# Overview of minimum direct gaps for crystals of three elements

I've put the minimum direct gaps of 11 crystals of three elements into the table below. The figures come from optB88-vdW calculations run in Quantum ESPRESSO. For the geometries, I used structures that had been relaxed with r2SCAN beforehand. Unlike the other values, the mean atomic mass does not depend on the calculations, only on the formula.

```
crystal,structure,minimum direct gap (eV),mean atomic mass (u)
SrCN2,R-3m,4.00,32
SnCN2,R-3m,1.54,40
Cs2ZrCl6,Fm-3m,3.63,63
Cs2PdCl6,Fm-3m,1.39,65
CaCN2,R-3m,4.33,20
MgGeN2,R-3m,2.85,31
Ag3SBr,R32,0.96,87
Sc4InN5,I4/m,1.50,36
Cs2TeCl6,Fm-3m,2.83,67
Ag3SBr,R3,0.89,87
Mg4BeSe5,I-4,2.78,50
```

In most cases a higher mean atomic mass goes with a smaller minimum direct gap, although there are exceptions. Take Cs2ZrCl6 and Sc4InN5, which do not fit: the mean atomic mass of Cs2ZrCl6 is higher (63 u, against 36 u for Sc4InN5), whilst its minimum direct gap is larger (3.63 eV, against 1.50 eV). CaCN2 has the largest minimum direct gap in the table, at 4.33 eV, and Ag3SBr (R3) the smallest, at 0.89 eV.